# Results for point defects in crystals that contain antimony: maximum shift of a host atom and maximum gap near the Fermi level

The table below lists the maximum shift of a host atom and maximum gap near the Fermi level of 12 point defects in crystals that contain antimony, calculated with r2SCAN in the unnamed code.

```json
[
  {"crystal": "YPtSb", "crystal structure": "half-Heusler", "defect": "Pt vacancy, cell of 47 atoms", "max. shift of a host atom (Å)": 0.17, "max. gap near the Fermi level (eV)": 0.375},
  {"crystal": "Ga3Sb2As", "crystal structure": "Imm2", "defect": "H interstitial, cell of 31 atoms", "max. shift of a host atom (Å)": 0.52, "max. gap near the Fermi level (eV)": 0.376},
  {"crystal": "Hf2InPt2Sb", "crystal structure": "I-42d", "defect": "Li interstitial, cell of 25 atoms", "max. shift of a host atom (Å)": 0.09, "max. gap near the Fermi level (eV)": 1.050},
  {"crystal": "Mg2BiSb3O12", "crystal structure": "Cmm2", "defect": "O vacancy (site 2 of 6), cell of 35 atoms", "max. shift of a host atom (Å)": 0.26, "max. gap near the Fermi level (eV)": 0.534},
  {"crystal": "AlIn5Sb6", "crystal structure": "Pmm2", "defect": "O interstitial, cell of 25 atoms", "max. shift of a host atom (Å)": 0.59, "max. gap near the Fermi level (eV)": 0.383},
  {"crystal": "GaSb", "crystal structure": "zinc blende", "defect": "Ga vacancy, cell of 31 atoms", "max. shift of a host atom (Å)": 0.32, "max. gap near the Fermi level (eV)": 0.408},
  {"crystal": "RbGaSbH", "crystal structure": "P3m1", "defect": "Rb interstitial, cell of 37 atoms", "max. shift of a host atom (Å)": 0.57, "max. gap near the Fermi level (eV)": 1.051},
  {"crystal": "AlGa2In5Sb8", "crystal structure": "Amm2", "defect": "Li interstitial, cell of 33 atoms", "max. shift of a host atom (Å)": 0.08, "max. gap near the Fermi level (eV)": 0.233},
  {"crystal": "In4SbAsP2", "crystal structure": "Amm2", "defect": "In vacancy (next to 2 As and 2 P), cell of 31 atoms", "max. shift of a host atom (Å)": 0.29, "max. gap near the Fermi level (eV)": 0.349},
  {"crystal": "GaAlSb2", "crystal structure": "P3m1", "defect": "Al-on-Ga antisite, cell of 36 atoms", "max. shift of a host atom (Å)": 0.01, "max. gap near the Fermi level (eV)": 0.608},
  {"crystal": "Ga2SbAs", "crystal structure": "Pmm2", "defect": "Ga-on-As antisite (site 2 of 3), cell of 24 atoms", "max. shift of a host atom (Å)": 0.05, "max. gap near the Fermi level (eV)": 0.238},
  {"crystal": "SrSb2O6", "crystal structure": "P-31m", "defect": "Li interstitial, cell of 28 atoms", "max. shift of a host atom (Å)": 0.16, "max. gap near the Fermi level (eV)": 3.655}
]
```

No clear trend links the maximum shift of a host atom to the maximum gap near the Fermi level in these results. The Li interstitial in SrSb2O6 has the largest maximum gap near the Fermi level in the table, at 3.655 eV, whereas the smallest maximum gap near the Fermi level belongs to the Li interstitial in AlGa2In5Sb8, at 0.233 eV.